Crystals of space group C222_1 that contain oxygen and their lattice parameter c, mean nearest-neighbour distance and lattice parameter b

The lattice parameter c, mean nearest-neighbour distance and lattice parameter b of 6 crystals of space group C222_1 that contain oxygen are given below. Each value is a calculated result. The calculations used PET-MAD-S 1.6 in UPET.

```
crystal  c (Å)  mean nearest-neighbour distance (Å)  b (Å)
GaPO4     6.85                                 1.58   6.98
SiO2      8.21                                 1.61   8.80
SiGeO4    6.95                                 1.64   7.04
SnSiO4    7.51                                 1.68   7.25
GeO2      8.53                                 1.73   9.06
Y3TaO7    7.43                                 2.09  10.51
```

The lattice parameter b mostly grows with the mean nearest-neighbour distance. A few crystals may break this pattern. Compare SiGeO4 with SiO2. The mean nearest-neighbour distance is larger for SiGeO4, at 1.64 Å against 1.61 Å. The lattice parameter b of SiGeO4, 7.04 Å, is nevertheless smaller than that of SiO2, 8.80 Å. The largest lattice parameter b belongs to Y3TaO7, with 10.51 Å. The smallest belongs to GaPO4, with 6.98 Å.